The table lists the mean nearest-neighbour distance and formation energy of 13 crystals of space group P2_1/c. All values were calculated with MACE-MPA-0 in MACE.

| crystal | mean nearest-neighbour distance (Å) | formation energy (eV/atom) |
|---|---|---|
| SiP2O7 | 1.554 | -2.397 |
| MgSiO3 | 1.710 | -2.971 |
| TiTe2O6 | 1.911 | -1.860 |
| GeTe2O6 | 1.913 | -1.409 |
| Ge2O3 | 1.922 | -1.493 |
| FeNiB2 | 1.949 | -0.291 |
| LaTaO4 | 2.042 | -3.437 |
| Sn2O3 | 2.105 | -1.590 |
| Na2ZnO2 | 2.114 | -1.488 |
| Pb2O3 | 2.217 | -1.135 |
| BaPSe3 | 2.444 | -1.028 |
| PdBi | 2.893 | -0.326 |
| K2SnI6 | 3.077 | -1.021 |

The data show a tendency for the mean nearest-neighbour distance and the formation energy to move together. A crystal with a larger mean nearest-neighbour distance mostly has a higher formation energy. One exception concerns Pb2O3 and FeNiB2. Of the two, Pb2O3 has the larger mean nearest-neighbour distance, at 2.217 Å compared with 1.949 Å. Its formation energy of -1.135 eV/atom is nevertheless lower than the -0.291 eV/atom found for FeNiB2. The 9 crystals that contain oxygen have a mean formation energy of -1.976 eV/atom. The remaining crystals average -0.666 eV/atom.